The table lists the mean nearest-neighbour distances of 10 crystals that contain gallium, calculated with PBE in VASP. Only the mean atomic mass is taken directly from the formula.

| crystal | mean atomic mass (u) | mean nearest-neighbour distance (Å) |
|---|---|---|
| CaGa2Sb2 (R-3m) | 85 | 2.739 |
| GaInN2 (Pm) | 53 | 2.027 |
| AlGaBP3 (P3m1) | 33 | 2.182 |
| ScAl2Ga3N6 (P31m) | 33 | 1.944 |
| AlGaIn2O4 (P-6m2) | 49 | 2.065 |
| GaIn2Sb3 (C222_1) | 111 | 2.762 |
| YGa2N3 (P3m1) | 45 | 2.012 |
| Al2Ga2Sb3As (Amm2) | 79 | 2.579 |
| Ga3AlN4 (Pmc2_1) | 37 | 1.934 |
| Al2GaSb3 (Cc) | 81 | 2.694 |

The mean nearest-neighbour distance and the mean atomic mass tend to increase together across the table. A counterexample is AlGaBP3, whose mean nearest-neighbour distance of 2.182 Å is larger than the 2.012 Å of YGa2N3, while its mean atomic mass, 33 u, is lower than the 45 u found for YGa2N3. No crystal in the table exceeds the mean nearest-neighbour distance of GaIn2Sb3 (2.762 Å), and none falls below that of Ga3AlN4 (1.934 Å).